Crystals that contain lithium: band gaps

Here are 12 crystals that contain lithium with their band gaps. The values were calculated with LDA, using FLEUR MaX-R8.1. Before these calculations, the structures were relaxed with r2SCAN, which is a different method from the one used for the values here. The mean atomic mass is not a result of the calculations. It follows directly from the formula.

| crystal | band gap (eV) | mean atomic mass (u) |
|---|---|---|
| LiGa2Pd (P4/mmm) | 0.000 | 63.20 |
| Li4PbP2 (R-3m) | 0.000 | 42.42 |
| LiAg2Sn (Pm-3m) | 0.000 | 85.35 |
| LiGa2Pd (Pm-3m) | 0.000 | 63.20 |
| LiGa2Pd (Heusler) | 0.000 | 63.20 |
| Li3Sb (P6_3/mmc) | 0.481 | 35.65 |
| Li3P (P6_3/mmc) | 0.612 | 12.95 |
| Li3As (Fm-3m) | 1.176 | 23.94 |
| LiCuCl2 (R-3m) | 1.770 | 35.35 |
| Li2TaNbO6 (Fm-3m) | 1.921 | 38.37 |
| Li2S (P6_3/mmc) | 2.908 | 15.31 |
| Li2HfF6 (P-31m) | 7.457 | 34.04 |

The band gap and the mean atomic mass mostly move in opposite directions here, with a larger band gap usually meaning a lower mean atomic mass. An example that does not fit is Li2TaNbO6, whose band gap of 1.921 eV is larger than the 0.612 eV of Li3P, while its mean atomic mass, at 38.37 u, is higher than the 12.95 u of Li3P.